### Band gap and effective electron mass of crystals of two elements

PBE+D3 calculations performed in Quantum ESPRESSO 7.5 provide the band gap and effective electron mass of the 6 crystals of two elements collected here. The calculations were performed on structures relaxed beforehand with PBEsol.

| crystal | band gap (eV) | electron mass (mₑ) |
|---|---|---|
| GaN (wurtzite) | 1.96 | 0.17 |
| Mg3P2 (P-3m1) | 1.20 | 0.34 |
| SiC (R3m) | 1.97 | 0.36 |
| Si3N4 (P6_3/m) | 4.32 | 0.50 |
| BaO2 (Cmcm) | 2.55 | 0.90 |
| SrO2 (Cmcm) | 2.61 | 1.09 |

The largest effective electron mass in the table belongs to SrO2 (1.09 mₑ), the smallest effective electron mass to GaN (0.17 mₑ). A larger band gap is, for most entries, accompanied by a larger effective electron mass. The trend does not hold for GaN and Mg3P2. Although the band gap of GaN, 1.96 eV, is larger than that of Mg3P2, 1.20 eV, the effective electron mass of GaN (0.17 mₑ) is smaller than that of Mg3P2 (0.34 mₑ). The band gaps obtained here with PBE+D3 are expected to be smaller than measured ones, as is usual for this method.